## The density of states near the Fermi level and work function of films with (100) faces

Calculations with MS2 in GPAW provide the density of states near the Fermi level and work function of 15 films with (100) faces, which are set out in the table below. The geometries were not relaxed anew here, but taken from an earlier relaxation with PBEsol.

| crystal | crystal structure | film | DOS within 0.2 eV of the Fermi level (states/eV per atom) | work function (eV) |
|---|---|---|---|---|
| CsBa3Sr(100) | – | 11 Å, Cs at the surface | 1.43 | 2.054 |
| Ba4Sr(100) | – | 11 Å, Ba at the surface | 1.34 | 2.320 |
| Hf3Ge2(100) | P4/mbm | 7.1 Å | 1.04 | 3.939 |
| TiSiGe(100) | Fdd2 | 7.3 Å | 0.72 | 3.981 |
| TiGe2(100) | Fddd | 5.0 Å | 0.69 | 4.001 |
| CeRh2P2(100) | P4/nmm | 4.1 Å | 0.99 | 4.123 |
| LuNi2B2C(100) | I4/mmm | 5.1 Å | 0.51 | 4.292 |
| Ga3Co(100) | P4_2/mnm | 9.3 Å | 0.51 | 4.437 |
| CoGe(100) | C2/m | 17.1 Å | 0.54 | 4.574 |
| CdGeTe2(100) | – | 12 Å, Cd at the surface | 0.31 | 4.632 |
| CuAgPdSn(100) | Pmn2_1 | 9.0 Å | 0.38 | 4.639 |
| TiSe(100) | – | 10 Å, Se at the surface | 0.76 | 4.750 |
| VCoSi(100) | Pnma | 11.8 Å | 0.58 | 4.801 |
| CuAu(100) | Pmmn | 8.4 Å | 0.34 | 4.813 |
| OsB2(100) | Pmmn | 4.3 Å | 0.36 | 5.011 |

As a rough tendency, rather than a strict rule, the work function is smaller for those crystals whose density of states near the Fermi level is higher. TiSe(100) runs against this tendency: its density of states near the Fermi level of 0.76 states/eV per atom is higher than that of LuNi2B2C(100) (0.51 states/eV per atom), yet its work function, 4.750 eV, is larger than the 4.292 eV found for LuNi2B2C(100).